# Calculated bulk modulus, Young's modulus and heat capacity at 300 K of crystals of space group Cmcm

Consider the following 11 crystals of space group Cmcm. Their bulk modulus, Young's modulus and heat capacity at 300 K were calculated using UPET at the PET-OMAD-S level, and the results are given in the table.

```
crystal  bulk modulus (GPa)  Young's modulus (GPa)  isobaric heat capacity at 300 K (J/(K·mol of atoms))
Si                     77.9                 109.72                                                  20.2
ZrSi2                 126.4                 225.44                                                  22.1
ZrSi                  133.3                 215.54                                                  22.3
HfSi                  142.5                 201.73                                                  22.6
HfAl                  112.2                 198.70                                                  23.2
SrSi                   42.9                  69.30                                                  24.0
YGe                    80.5                 131.03                                                  24.2
CaGe                   47.5                  84.17                                                  24.4
CaSn                   38.5                  56.07                                                  24.8
Mg2Cd                  42.6                  45.77                                                  25.1
BaPd                   33.3                  36.60                                                  25.2
```

The Young's modulus and the heat capacity at 300 K broadly move in opposite directions: the crystals with a higher Young's modulus are, for the most part, those with a lower heat capacity at 300 K. This does not hold for every pair. Although the Young's modulus of HfSi (201.73 GPa) is higher than that of Si (109.72 GPa), the heat capacity at 300 K of HfSi is higher: 22.6 J/(K·mol of atoms) against 20.2 J/(K·mol of atoms).